Results for crystals that contain hafnium: formation energy and mean nearest-neighbour distance

Below are calculated values of the formation energy and mean nearest-neighbour distance for 19 crystals that contain hafnium. The method is rev-vdW-DF2, and the program is VASP 6.6.1. The mean atomic mass in the table was not calculated. It is taken from the formula.

```
crystal             formation energy (eV/atom)  mean nearest-neighbour distance (Å)  mean atomic mass (u)
HfPtSe2S2 (P-3m1)                      -1.0368                                2.536                    99
ZrHfBr5Cl (Cm)                         -1.6686                                2.618                    88
ZrHf2Se3S3 (P3m1)                      -1.5373                                2.609                    87
HfZnGa2O6 (P-6m2)                      -2.0426                                1.985                    48
ZrHfCl6 (P-31m)                        -1.9024                                2.518                    60
HfTiTe4 (P2/m)                         -0.7597                                2.806                   123
Hf4Ge3Sn2C3 (P3m1)                      0.2502                                2.360                   100
ZrHfTaNbSe8 (P2/m)                     -1.0623                                2.627                    98
Zr2HfVSe8 (P3m1)                       -1.1613                                2.646                    87
HfCl3 (C2/m)                           -1.8209                                2.480                    71
ZrHfPtSe6 (R3)                         -0.9582                                2.602                   104
HfSeS (Cm)                             -1.5358                                2.580                    97
ZrHf3Se4S4 (P3m1)                      -1.5330                                2.602                    89
ZrHf2Te2Se4 (P3m1)                     -1.1719                                2.751                   113
HfS2 (P6_3/mmc)                        -1.5115                                2.562                    81
Hf4Te2SeS5 (P3m1)                      -1.2575                                2.625                   101
HfNbTe2Se2 (P2/m)                      -0.8061                                2.699                   114
ZrHf4Se10 (C2/m)                       -1.3502                                2.674                   106
Hf3Nb3CN5 (P4mm)                       -1.4103                                2.214                    75
```

The formation energy ranges from -2.0426 eV/atom for HfZnGa2O6 to 0.2502 eV/atom for Hf4Ge3Sn2C3. Most crystals with a higher formation energy also have a higher mean atomic mass. The rule is not strict.

Compare HfPtSe2S2 with ZrHf4Se10. The formation energy is higher for HfPtSe2S2 (-1.0368 eV/atom) than for ZrHf4Se10 (-1.3502 eV/atom). Still, the mean atomic mass of HfPtSe2S2 is lower, at 99 u against 106 u. If only the 3 crystals that contain chlorine are counted, the mean formation energy is -1.7973 eV/atom. The other crystals give a mean of -1.1803 eV/atom.